Calculated volume per atom and bulk modulus of crystals of space group I4/mmm

The following table gathers calculated values of the volume per atom and bulk modulus for 11 crystals of space group I4/mmm. All of them come from PBE calculations carried out in the unnamed plane-wave code.

```
crystal    volume per atom (Å³)  bulk modulus (GPa)
Cs2RbI3                    58.1                   9
Ca                         42.2                  17
Rb5Ca2As3                  37.4                  18
YScGe                      23.4                  72
Zr2N2O                     18.0                 148
LaC2                       17.1                  92
NbGe2                      16.6                 139
Al2Pt                      15.3                 145
YAlIn2N4                   12.5                 166
MnSi2                      11.8                 188
Be12Co                      8.0                 129
```

The volume per atom spans a range from 8.0 Å³ for Be12Co to 58.1 Å³ for Cs2RbI3. As a rule, crystals with a larger volume per atom tend to have a lower bulk modulus, though the tendency is not strict. The tendency breaks down for Zr2N2O and Be12Co: Zr2N2O has the larger volume per atom of the two (18.0 Å³ against 8.0 Å³), yet its bulk modulus (148 GPa) is higher than that of Be12Co (129 GPa).